Maximum atomic spin moment, density of states near the Fermi level and Fermi velocity of crystals of two elements

For 13 crystals of two elements I give here the maximum atomic spin moment, density of states near the Fermi level and Fermi velocity. The values come from my own calculations with MS2, run in GPAW. The structures used here had been relaxed beforehand with PBEsol, not with the method of the calculations themselves.

| crystal | structure | max. spin moment of an atom (μB) | DOS within 0.2 eV of the Fermi level (states/eV per atom) | mean Fermi velocity (×10⁵ m/s) |
|---|---|---|---|---|
| CoNi3 | Cmmm | 1.696 | 0.342 | 5.68 |
| CoCu3 | Cmmm | 1.808 | 0.398 | 5.32 |
| Fe3Ge | Cu3Au type | 2.159 | 0.531 | 2.97 |
| CrSe | NiAs type | 3.017 | 0.565 | 3.77 |
| CoNi3 | Cu3Au type | 1.795 | 0.580 | 4.28 |
| Co3Pd | P-6m2 | 1.889 | 0.603 | 4.42 |
| CrN | rock salt | 2.513 | 0.607 | 2.29 |
| CoPd | Pmma | 2.017 | 0.628 | 4.13 |
| Co2W | P-3m1 | 1.531 | 0.667 | 4.59 |
| Fe3Si | Fm-3m | 2.425 | 0.671 | 1.62 |
| CoPt | P4/mmm | 1.956 | 0.716 | 5.10 |
| Fe3Sn | Fm-3m | 2.558 | 0.853 | 3.31 |
| Co2Ir | CdI2 type | 1.875 | 1.083 | 3.39 |

On the whole, the maximum atomic spin moment is smaller where the Fermi velocity is higher. CrSe has a higher Fermi velocity than Fe3Ge (3.77 ×10⁵ m/s against 2.97 ×10⁵ m/s), yet its maximum atomic spin moment is larger: 3.017 μB against 2.159 μB. Of the crystals listed, CrSe has the largest maximum atomic spin moment, 3.017 μB, and Co2W the smallest, 1.531 μB. The 8 crystals that contain cobalt have a mean maximum atomic spin moment of 1.821 μB. The others average 2.534 μB.